Crystals that contain tungsten compared by densities of states near the Fermi level

The table below lists the densities of states near the Fermi level of 9 crystals that contain tungsten, as calculated with WC in FLEUR. The crystal structures had been relaxed beforehand with another method, PBE. The mean atomic mass needs no calculation of this kind, since it follows from the formula alone.

| crystal | structure | mean atomic mass (u) | DOS within 0.2 eV of the Fermi level (states/eV per atom) |
|---|---|---|---|
| Cd3WS6 | Fm-3m | 71 | 0.813 |
| WMoN2 | Pmm2 | 77 | 0.530 |
| TiW3CN3 | P3m1 | 82 | 0.492 |
| Mg3W2 | Fmmm | 88 | 0.481 |
| TaWB2 | R-3m | 97 | 0.347 |
| WN | wurtzite | 99 | 0.700 |
| W3Mo5 | Im-3m | 129 | 0.570 |
| NbW7 | C2/m | 172 | 0.415 |
| Ta5W3 | Im-3m | 182 | 0.940 |

Of all the crystals listed, Ta5W3 has the highest density of states near the Fermi level (0.940 states/eV per atom) and TaWB2 the lowest (0.347 states/eV per atom). Ordering the crystals by mean atomic mass does not bring any evident order to their density of states near the Fermi level.